# Minimum optical phonon frequency and volume per atom of crystals that contain arsenic

What follows is a table of 16 crystals that contain arsenic. The minimum optical phonon frequency and volume per atom given for each were calculated in VASP 6.6.1 with r2SCAN+D3(BJ).

```
crystal             min. optical phonon at Γ (cm⁻¹)  volume per atom (Å³)
Al4As3P (P-43m)                                 108                21.951
AsP5 (Cm)                                        88                20.367
Al2SbAs (P-4m2)                                  86                25.715
As2O3 (Fd-3m)                                    83                16.232
Mg2AsCl (P3m1)                                   79                22.498
Al4AsP3 (R3m)                                    73                20.790
As2Te2Se (R-3m)                                  52                26.427
AlGaInAs3 (P3m1)                                 47                24.287
As2Se3 (C2/m)                                    45                23.979
Al3InSb2As2 (Amm2)                               42                26.999
InAs (wurtzite)                                  41                28.087
AsI3 (R-3)                                       40                38.570
In3SbAsP (Imm2)                                  39                29.212
As2Te3 (C2/m)                                    39                29.005
AsI3 (P6_3)                                      33                41.072
SbAsTeSe2 (P2/m)                                -89                26.721
```

A higher minimum optical phonon frequency mostly goes together with a smaller volume per atom in this table, although some crystals depart from this. Compare AsI3 (R-3) with SbAsTeSe2. The minimum optical phonon frequency is 40 cm⁻¹ for AsI3 (R-3) and -89 cm⁻¹ for SbAsTeSe2, so that of AsI3 (R-3) is higher. Even so, the volume per atom of AsI3 (R-3), 38.570 Å³, is larger than that of SbAsTeSe2, 26.721 Å³. Al4As3P and As2O3 also do not follow the tendency. With 108 cm⁻¹, the minimum optical phonon frequency of Al4As3P is higher than the 83 cm⁻¹ of As2O3, while the volume per atom of Al4As3P, 21.951 Å³, is larger than that of As2O3, 16.232 Å³. The 3 crystals that contain tellurium have a mean minimum optical phonon frequency of 1 cm⁻¹, the others one of 62 cm⁻¹.

The reader should read any negative entry in the table as an imaginary frequency, and an imaginary frequency means that the structure, as given, is not stable.